This table holds 7 crystals that contain selenium. Each row gives the mean nearest-neighbour distance and density of states near the Fermi level, calculated with HISS in the unnamed plane-wave code.

| crystal | mean nearest-neighbour distance (Å) | DOS within 0.2 eV of the Fermi level (states/eV per atom) |
|---|---|---|
| Ta2Se5 (Cmmm) | 2.4852 | 0.316 |
| Zr5Se4 (I4/m) | 2.7531 | 0.523 |
| PdTeSe (P3m1) | 2.5905 | 0.283 |
| InAuSe2 (R-3m) | 2.7896 | 0.238 |
| NiTeSe (P3m1) | 2.4425 | 0.296 |
| Hf5Se4 (I4/m) | 2.7392 | 0.293 |
| NbSe (NiAs type) | 2.6169 | 0.561 |

The density of states near the Fermi level of NbSe is 0.561 states/eV per atom. This is the highest value here. The lowest value belongs to InAuSe2, at 0.238 states/eV per atom. Compare the mean nearest-neighbour distance with the density of states near the Fermi level. No clear trend links them in this set.